This section collects Young's modulus and mean nearest-neighbour distance for 11 crystals that contain zinc. The values are results of SevenNet-0 calculations carried out with SevenNet 0.13.0. Unlike the other columns, the mean atomic mass is taken from the formula and not from the calculations.

```
crystal       structure  Young's modulus (GPa)  mean atomic mass (u)  mean nearest-neighbour distance (Å)
ZnSiO3              R-3                 144.25                    28                               1.8286
CaZn6CdS8         P-42m                  56.36                    50                               2.4118
Zn2HgTe2Se         P3m1                  35.57                   111                               2.6528
ZnGeAs2             R3m                  28.59                    72                               2.4531
ZnIn6GeN8          P3m1                 133.04                    59                               2.0386
Na2Zn3Te4         P-43m                  27.65                    84                               2.7963
K2ZrZnSe4         F-43m                   9.14                    69                               2.9510
NaLiZn3Te4        P-43m                  33.71                    82                               2.7266
Zn4Cd3O7           Imm2                  80.08                    51                               2.0548
MgZn2CdO4         I-42m                  95.07                    41                               2.0273
MgZn2       cubic Laves                  29.84                    52                               2.7656
```

Among these crystals, ZnSiO3 has the highest Young's modulus (144.25 GPa), while K2ZrZnSe4 has the lowest (9.14 GPa). The mean nearest-neighbour distance and the Young's modulus tend to move in opposite directions: a larger mean nearest-neighbour distance usually comes with a lower Young's modulus.

An exception is found in NaLiZn3Te4 and ZnGeAs2. The mean nearest-neighbour distance is 2.7266 Å for NaLiZn3Te4 and 2.4531 Å for ZnGeAs2, so NaLiZn3Te4 has the larger mean nearest-neighbour distance, while its Young's modulus, 33.71 GPa, is higher than that of ZnGeAs2, 28.59 GPa. The 3 crystals that contain oxygen have a mean Young's modulus of 106.47 GPa, the others one of 44.24 GPa.